# Computed mean nearest-neighbour distance and density for crystals that contain arsenic

We calculate mean nearest-neighbour distance and density for 12 crystals that contain arsenic with PET-OMat-S, running UPET, and list the results below. The column of mean atomic mass comes from the chemical formula alone.

| crystal | structure | mean nearest-neighbour distance (Å) | mean atomic mass (u) | density (g/cm³) |
|---|---|---|---|---|
| Al2B2AsP3 | Amm2 | 2.14 | 30.4 | 3.036 |
| Al4AsP3 | Pm | 2.39 | 34.5 | 2.662 |
| GaBAsN | P3m1 | 1.82 | 42.4 | 5.341 |
| B8Sb3As4N | P3m1 | 2.05 | 47.8 | 5.377 |
| GaAl3As4 | I-42m | 2.48 | 56.3 | 3.958 |
| Al2CuAsSe2 | I-4m2 | 2.44 | 58.4 | 4.287 |
| Fe2As | P-62m | 2.35 | 62.2 | 8.232 |
| Al3GaSb2As2 | P-4m2 | 2.57 | 68.0 | 4.231 |
| AlGa3In2As6 | Cm | 2.52 | 76.3 | 4.937 |
| GaIn4As3N2 | R3m | 2.39 | 78.2 | 5.659 |
| Zn2As3I | C2/c | 2.54 | 80.4 | 5.471 |
| In3As2P | P3m1 | 2.63 | 87.5 | 5.089 |

Among these crystals, In3As2P shows the largest mean nearest-neighbour distance (2.63 Å), while GaBAsN shows the smallest (1.82 Å). The table shows the mean atomic mass mostly following the mean nearest-neighbour distance: larger mean nearest-neighbour distance, higher mean atomic mass. Not every pair follows the pattern. For GaAl3As4 and GaIn4As3N2, the mean nearest-neighbour distances are 2.48 Å and 2.39 Å, so GaAl3As4 has the larger mean nearest-neighbour distance, yet the mean atomic masses are 56.3 u and 78.2 u, and the mean atomic mass of GaAl3As4 is the lower one.